# Densities of crystals that contain hydrogen

Below you'll find the densities of 8 crystals that contain hydrogen. Everything was calculated in VASP at the HSE06 level. Just to be clear, the mean atomic mass comes from the formula, not from the calculations.

| crystal | structure | density (g/cm³) | mean atomic mass (u) |
|---|---|---|---|
| CsH | zinc blende | 2.604 | 67 |
| CsH | rock salt | 3.428 | 67 |
| NaH | rock salt | 1.429 | 12 |
| NaH | CsCl type | 1.565 | 12 |
| NaH | P6_3/mmc | 1.220 | 12 |
| H4CN2O | P-42_1m | 1.373 | 8 |
| LiH | zinc blende | 0.681 | 4 |
| LiH | P6_3/mmc | 0.719 | 4 |

Roughly speaking, crystals with a higher mean atomic mass tend to have a higher density too. One exception is NaH (P6_3/mmc) against H4CN2O: NaH (P6_3/mmc) has the higher mean atomic mass (12 u versus 8 u), but its density is lower, 1.220 g/cm³ versus 1.373 g/cm³. For NaH (P6_3/mmc), the heavier atoms would point to a higher density, but they are spread out more, 16.3 Å³ per atom versus 9.1 Å³ for H4CN2O. With density being mean atomic mass over volume per atom, that makes NaH (P6_3/mmc) the less dense one. The range of density runs from 0.681 g/cm³ for LiH (zinc blende) up to 3.428 g/cm³ for CsH (rock salt).